### Crystals that contain platinum: Young's modulus, volume per atom, elastic constant C12 and elastic constant C44

The following table gives calculated values of Young's modulus, volume per atom, elastic constant C12 and elastic constant C44 for 9 crystals that contain platinum. All calculations used SevenNet-0 and were run in SevenNet.

| crystal | structure | Young's modulus (GPa) | volume per atom (Å³) | C12 (GPa) | C44 (GPa) |
|---|---|---|---|---|---|
| NbCo2Pt | P4/mmm | 143.7 | 13.6 | 217.20 | 43.11 |
| FePt | P4/mmm | 157.1 | 14.1 | 159.43 | 81.72 |
| Sr2Pt3O8 | R-3m | 102.6 | 14.7 | 116.73 | 34.40 |
| Mn2FePt9 | P4/mmm | 128.7 | 15.1 | 199.31 | 57.42 |
| TiPt3 | Cu3Au type | 158.6 | 15.4 | 202.31 | 63.58 |
| NaMgPt4 | P-6 | 85.4 | 16.1 | 122.68 | 20.86 |
| Nb6GaPt | Pm-3 | 129.8 | 17.6 | 133.66 | 38.06 |
| HfPtBi | I4mm | 61.7 | 23.1 | 96.51 | 17.06 |
| Ba2AuPtAs2 | P-6m2 | 51.9 | 27.4 | 62.33 | 17.50 |

In general, the larger the volume per atom, the lower the elastic constant C12, although the trend is not strict. An exception: TiPt3 has a larger volume per atom than FePt (15.4 Å³ and 14.1 Å³), but the elastic constant C12 of TiPt3, 202.31 GPa, is higher than that of FePt, 159.43 GPa. The largest volume per atom in the table belongs to Ba2AuPtAs2, with 27.4 Å³. The smallest belongs to NbCo2Pt, with 13.6 Å³.